This table holds calculated band gap and formation energy for 8 crystals of space group Fm-3m. The calculations used PBEsol+D3 and were run in SIESTA.

```
crystal     band gap (eV)  formation energy (eV/atom)
Rb2SnBr6              0.8                      -1.638
Cs2AgSbCl6            1.1                      -1.699
Rb2SnCl6              2.1                      -1.788
Ca6GeSnO2             0.0                      -1.822
KLaSn2O6              1.0                      -2.230
NaAsF6                4.6                      -2.278
Rb2SnF6               5.2                      -2.844
Rb2KAlF6              6.7                      -3.362
```

Crystals with a larger band gap mostly have a lower formation energy. An exception: Cs2AgSbCl6 has a larger band gap than Ca6GeSnO2 (1.1 eV against 0.0 eV), yet its formation energy of -1.699 eV/atom is higher than the -1.822 eV/atom of Ca6GeSnO2. Rb2SnCl6 and KLaSn2O6 also break the trend. The band gap is larger for Rb2SnCl6: 2.1 eV against 1.0 eV. The formation energy of Rb2SnCl6 is nevertheless higher than that of KLaSn2O6, at -1.788 eV/atom against -2.230 eV/atom.